Table of mean nearest-neighbour distance, minimum direct gap, surface energy and ionisation energy for films with (11-20) faces

I have now computed mean nearest-neighbour distance, minimum direct gap, surface energy and ionisation energy for 8 films with (11-20) faces with r2SCAN, running GPAW 26.7.0, and the results are collected in the following table.

```
crystal          crystal structure    film  mean nearest-neighbour distance (Å)  minimum direct gap (eV)  surface energy (J/m²)  ionisation energy (eV)
KClO3(11-20)                   R3m   5.7 Å                                1.745                      6.2                  0.174                   6.877
Ga2AsP(11-20)                  R3m   4.0 Å                                2.332                      2.3                  0.623                   5.697
Ga3AlAs4(11-20)               P3m1   4.0 Å                                2.394                      2.2                  0.568                   5.830
AlGa2As3(11-20)               P3m1  10.0 Å                                2.441                      1.5                  0.773                   5.345
AlGaSbAs(11-20)               P3m1   4.2 Å                                2.449                      1.9                  0.508                   5.591
MgSe(11-20)               wurtzite   8.4 Å                                2.515                      3.5                  0.503                   6.592
YTlS2(11-20)                  R-3m   5.9 Å                                2.772                      1.6                  0.833                   4.389
BaAgAs(11-20)             P6_3/mmc   9.0 Å                                2.808                      0.7                  0.768                   3.406
```

I see a general tendency for a larger mean nearest-neighbour distance to go with a lower ionisation energy. The trend does not hold for MgSe(11-20) and Ga2AsP(11-20). Although the mean nearest-neighbour distance of MgSe(11-20) is larger (2.515 Å compared with 2.332 Å), its ionisation energy of 6.592 eV is higher than the 5.697 eV of Ga2AsP(11-20). Among these results, KClO3(11-20) has the smallest mean nearest-neighbour distance (1.745 Å) and BaAgAs(11-20) the largest mean nearest-neighbour distance (2.808 Å).